### The density, mean nearest-neighbour distance and minimum direct gap of crystals that contain indium from calculation

We calculated the density, mean nearest-neighbour distance and minimum direct gap of 9 crystals that contain indium with PBEsol+D3(BJ) in GPAW. The table collects the results. Unlike the other columns, the mean atomic mass follows directly from the formula.

```
crystal      structure  density (g/cm³)  mean atomic mass (u)  mean nearest-neighbour distance (Å)  minimum direct gap (eV)
In2CdSe4         I-42m              5.9                 93.99                                 2.59                     0.66
NaInSe2           R-3m              5.4                 73.94                                 2.78                     1.30
InP        zinc blende              4.9                 72.90                                 2.52                     0.73
AlInAsP            R3m              4.4                 61.92                                 2.45                     1.34
AlInP2             R3m              3.8                 50.94                                 2.39                     1.70
AlGa2InP4        P-4m2              4.0                 50.64                                 2.38                     1.34
AlGa2InP4        P-42m              4.0                 50.64                                 2.38                     1.43
NaInS2            R-3m              4.2                 50.48                                 2.66                     2.05
InAlN2           I-42d              5.6                 42.45                                 1.96                     1.44
```

NaInS2 has the largest minimum direct gap in the table (2.05 eV), and In2CdSe4 has the smallest minimum direct gap (0.66 eV). A larger minimum direct gap mostly goes with a lower mean atomic mass. One exception is AlInP2, whose minimum direct gap (1.70 eV) is larger than that of AlGa2InP4 (P-4m2) (1.34 eV) while its mean atomic mass (50.94 u) is higher than that of AlGa2InP4 (P-4m2) (50.64 u). Calculations of this kind do not establish that each of these crystals can be prepared, and some are purely hypothetical.